I ran PET-MAD-S 1.6 calculations in UPET for 11 crystals of space group Cmcm that contain silver, and the table gives the resulting volume per atom, density and formation energy. The mean atomic mass was derived from the formula rather than from the runs.

| crystal | volume per atom (Å³) | density (g/cm³) | mean atomic mass (u) | formation energy (eV/atom) |
|---|---|---|---|---|
| Cs2AgBi | 43.86 | 5.514 | 145.67 | -0.4334 |
| CsAg2Cl3 | 31.02 | 4.059 | 75.83 | -1.1757 |
| CaAg | 26.79 | 4.585 | 73.97 | -0.3084 |
| MgAg | 18.83 | 5.829 | 66.09 | -0.1542 |
| Na2AgSb | 26.14 | 4.377 | 68.90 | -0.4485 |
| CsAgCl2 | 29.99 | 4.315 | 77.92 | -1.4778 |
| CuAgS | 18.05 | 6.239 | 67.83 | -0.1812 |
| LiAg | 16.79 | 5.679 | 57.41 | -0.1150 |
| Na2AgAs | 22.71 | 4.182 | 57.19 | -0.4753 |
| LiAgPdH2 | 10.78 | 6.879 | 44.65 | -0.1897 |
| YAg | 24.72 | 6.609 | 98.39 | -0.3185 |

LiAg had the highest formation energy in the table (-0.1150 eV/atom), and CsAgCl2 had the lowest formation energy (-1.4778 eV/atom). There was a general tendency for a higher density to go with a higher formation energy. This did not hold for LiAgPdH2 compared with LiAg. With a higher density of 6.879 g/cm³ against 5.679 g/cm³, LiAgPdH2 still had a lower formation energy, -0.1897 eV/atom against -0.1150 eV/atom.